The table below lists the volume per atom, density and lattice parameter c of 6 crystals of space group P-42_1m that contain oxygen, all calculated with LDA in VASP.

\begin{tabular}{lrrr}
\hline
crystal & volume per atom (Å³) & density (g/cm³) & c (Å) \\
\hline
WO3 & 13.7 & 7.03 & 3.8351 \\
TaMoO4 & 11.1 & 8.49 & 5.6156 \\
HfTiO4 & 11.1 & 7.25 & 6.1117 \\
NbMoO4 & 11.1 & 6.32 & 5.6116 \\
SnSiO4 & 9.7 & 6.02 & 5.9132 \\
SiGeO4 & 8.4 & 5.40 & 5.5555 \\
\hline
\end{tabular}

Crystals with a higher density mostly show a larger volume per atom as well, with some exceptions. This does not hold for TaMoO4 and WO3. The density of TaMoO4 is higher (8.49 g/cm³ against 7.03 g/cm³), but its volume per atom of 11.1 Å³ is smaller than the 13.7 Å³ of WO3. Density is the mean atomic mass divided by the volume per atom. With the mass in u and the volume in Å³, multiplying by 1.6605 gives g/cm³. The volume per atom is largest for WO3 and smallest for SiGeO4, at 13.7 Å³ and 8.4 Å³ respectively.